### Crystals that contain niobium: mean nearest-neighbour distance and bulk modulus

The table covers 6 crystals that contain niobium. Their mean nearest-neighbour distance and bulk modulus were obtained from calculations with PBE in CP2K.

\begin{tabular}{lrrr}
\hline
crystal & structure & mean nearest-neighbour distance (Å) & bulk modulus (GPa) \\
\hline
NbAlRu2 & Heusler & 2.677 & 233.0 \\
Nb3V3As2 & R32 & 2.545 & 181.4 \\
Nb2CrSi6 & C222 & 2.520 & 179.6 \\
Li2NbAgS4 & P-42m & 2.393 & 14.0 \\
NbMoN2 & P-6m2 & 2.203 & 331.9 \\
NbN & zinc blende & 2.064 & 226.8 \\
\hline
\end{tabular}

Mean nearest-neighbour distance and bulk modulus show no consistent trend with respect to each other here. NbAlRu2 marks the upper end of the mean nearest-neighbour distance range with 2.677 Å, and NbN the lower end with 2.064 Å.